### Reflectance at 589 nm, refractive index at 193 nm and median optical transition energy in crystals that contain oxygen, computed values

The table lists reflectance at 589 nm, refractive index at 193 nm and median optical transition energy for 9 crystals that contain oxygen, all calculated at the r2SCAN (shifted to the HSE06 gap) level with VASP.

```
crystal	structure	reflectance at 589 nm (%)	refractive index at 193 nm	median optical transition energy (eV)
Zr3HfO8	I-42m	13.72	2.99	9.9
HfPbO3	cubic perovskite	17.47	2.64	7.3
Nb2MoO8	Cmm2	16.88	2.08	6.7
Li8GeSnO8	Amm2	6.64	1.92	11.6
Sc2AlAg3O6	C2/m	15.24	1.90	6.9
Ta2PbBi2O9	I4/mmm	17.25	2.94	7.5
In2O3	R-3c	11.58	2.17	9.5
TiNiO3	R-3	15.88	2.28	8.2
CaWO4	I4_1/a	11.20	3.03	10.1
```

The median optical transition energy mostly runs against the reflectance at 589 nm here, with some exceptions. Not every pair fits. HfPbO3 has 17.47 % for the reflectance at 589 nm and Nb2MoO8 has 16.88 %, but the median optical transition energy of HfPbO3 (7.3 eV) is higher than that of Nb2MoO8 (6.7 eV). Compare Ta2PbBi2O9 with Sc2AlAg3O6 as well. The reflectance at 589 nm of Ta2PbBi2O9 is higher (17.25 % vs 15.24 %), while the median optical transition energy of Ta2PbBi2O9 is higher (7.5 eV vs 6.9 eV). Of all entries, HfPbO3 has the highest reflectance at 589 nm (17.47 %) and Li8GeSnO8 the lowest (6.64 %).